Calculated change in volume per atom, maximum atomic spin moment and distance to the site's neighbours (method r2SCAN, code unnamed) are tabulated for 6 point defects in crystals that contain antimony.

```
crystal      crystal structure                                            defect  change in volume (%)  max. spin moment of an atom (μB)  mean distance to neighbours (Å)
GdSb                 rock salt                                            25% Mg                   1.0                               7.3                            3.144
InSb               zinc blende                                            25% Gd                   6.3                               7.1                            3.000
K5CuSb2                   R-3m  25% Pb, +1.2% biaxial strain in the (0001) plane                   1.0                               0.2                            2.962
ZrHf2Ni4Sb4              I-42m                        Co-doped, cell of 44 atoms                   0.1                               1.1                            2.624
AlIn5Sb2P4                P3m1                         S-doped, cell of 36 atoms                  -1.3                               0.2                            2.623
NaFe4Sb12                 Im-3                                            25% Ni                  -1.3                               0.7                            2.586
```

The largest distance to the site's neighbours belongs to GdSb with 25% Mg and the smallest distance to the site's neighbours to NaFe4Sb12 with 25% Ni. Crystals with a larger change in volume per atom tend to have a larger distance to the site's neighbours as well. The trend does not hold for InSb with 25% Gd compared with GdSb with 25% Mg. With a change in volume per atom of 6.3 % against 1.0 %, InSb with 25% Gd still has the smaller distance to the site's neighbours, 3.000 Å against 3.144 Å.